For each of 9 point defects in crystals that contain silicon, the table gives the distance to the site's neighbours and maximum gap near the Fermi level as calculated with PBEsol in GPAW.

| crystal | crystal structure | defect | mean distance to neighbours (Å) | max. gap near the Fermi level (eV) |
|---|---|---|---|---|
| SiGe | zinc blende | 6.25% Bi | 2.700 | 0.33 |
| Si6Ge | Cm | Sn-doped, cell of 28 atoms | 2.541 | 0.39 |
| Cs2SiSe4 | C2/m | Ga-doped, cell of 28 atoms | 2.424 | 1.57 |
| SiGe5 | C222_1 | B-doped, cell of 24 atoms | 2.134 | 0.25 |
| SiGe3O8 | Cmmm | In-doped, cell of 24 atoms | 2.075 | 1.94 |
| Si3Ge3N8 | P-6 | Sb-doped, cell of 28 atoms | 2.045 | 1.85 |
| Si2GeN4 | P2_1/m | Sb-doped, cell of 28 atoms | 2.023 | 1.90 |
| Si | P6_3/mmc | 2.78% N, −1.5% biaxial strain in the (0001) plane | 1.990 | 0.21 |
| SiGe5N8 | Pm | C-doped, cell of 28 atoms | 1.891 | 1.52 |

No crystal in the table exceeds SiGe with 6.25% Bi in distance to the site's neighbours (2.700 Å), and none falls below C-doped SiGe5N8 (1.891 Å). Within this set, the distance to the site's neighbours gives no useful indication of the maximum gap near the Fermi level. Mean distance to the site's neighbours: 1.986 Å for the 3 crystals that contain nitrogen, 2.311 Å for the rest.